The minimum direct gaps of crystals of two elements

I ran PBE calculations in VASP for 13 crystals of two elements, and the table below gives the minimum direct gaps that came out of them. Before these calculations, the structures were relaxed with PBEsol. The mean atomic mass follows from the formula of each crystal and is not one of the calculated results.

| crystal | mean atomic mass (u) | minimum direct gap (eV) |
|---|---|---|
| GaAs (wurtzite) | 72 | 0.4 |
| Si2Ge (Imma) | 43 | 0.5 |
| SiGe (C2/c) | 50 | 0.7 |
| WO3 (P4/ncc) | 58 | 1.1 |
| ZnSe (wurtzite) | 72 | 1.4 |
| SnO2 (P6_422) | 50 | 2.1 |
| La2O3 (Ia-3) | 65 | 3.7 |
| HfO2 (P4_2/mnm) | 70 | 4.0 |
| Lu2O3 (Ia-3) | 80 | 4.1 |
| Y2O3 (Ia-3) | 45 | 4.3 |
| HfO2 (P4_2/nmc) | 70 | 4.7 |
| CsCl (rock salt) | 84 | 5.1 |
| SrF2 (Pnma) | 42 | 7.4 |

The largest minimum direct gap belongs to SrF2 and the smallest minimum direct gap belongs to GaAs, with values of 7.4 eV and 0.4 eV. In this set of crystals, knowing the mean atomic mass tells you little about the minimum direct gap.